Computed work function and density of states near the Fermi level of selected films with (10-10) faces

This table lists the work function and density of states near the Fermi level of 6 films with (10-10) faces, calculated with BEEF-vdW in VASP. Prior to these calculations, all structures had been relaxed using r2SCAN.

| crystal | crystal structure | film | work function (eV) | DOS within 0.2 eV of the Fermi level (states/eV per atom) |
|---|---|---|---|---|
| Zr6ZnSb2(10-10) | P-62m | 6.6 Å | 3.86 | 1.48 |
| Ti3Sn(10-10) | P6_3/mmc | 15.2 Å | 4.41 | 1.35 |
| Ti3In3Ir2(10-10) | P-62m | 6.3 Å | 4.41 | 0.84 |
| TiMoC2(10-10) | R-3m | 5.3 Å | 4.39 | 0.57 |
| Ta2AlC(10-10) | P6_3/mmc | 13.3 Å | 4.41 | 0.47 |
| CaAs(10-10) | P-62m | 18.0 Å | 3.37 | 0.19 |

The values of the work function and of the density of states near the Fermi level appear unrelated across these crystals.